The lattice parameter b and Poisson's ratio of crystals of space group P1

Here we collect calculated values of the lattice parameter b and Poisson's ratio for 14 crystals of space group P1. Every value comes from SevenNet-0+D3(BJ) calculations run in SevenNet 0.13.0.

| crystal | b (Å) | Poisson's ratio |
|---|---|---|
| In4Te3S3 | 6.94 | 0.37 |
| ZnBe2Cd3O6 | 5.65 | 0.37 |
| Mg3ZnCd2Se6 | 8.42 | 0.36 |
| ZnBe2Cd3Se6 | 7.01 | 0.35 |
| ZnBe2Cd3S6 | 6.66 | 0.34 |
| ScInSiGeO7 | 5.48 | 0.33 |
| YScSiGeO7 | 5.51 | 0.33 |
| Mg4Zr2SiSnN8 | 5.88 | 0.33 |
| SbI3Cl7F | 7.16 | 0.31 |
| Bi3As5O12 | 5.39 | 0.31 |
| Ta5NbO15 | 7.20 | 0.31 |
| Hf3TiSe8 | 6.34 | 0.31 |
| Al3Ga4As7 | 6.95 | 0.31 |
| Ti2Si3SnO12 | 5.77 | 0.16 |

The largest lattice parameter b in the table belongs to Mg3ZnCd2Se6, at 8.42 Å, and the smallest to Bi3As5O12, at 5.39 Å. In this table there is no clear relation between the lattice parameter b and the Poisson's ratio. Of the crystals in the table, 4 contain silicon. Their lattice parameter b averages 5.66 Å, against 6.77 Å for the others.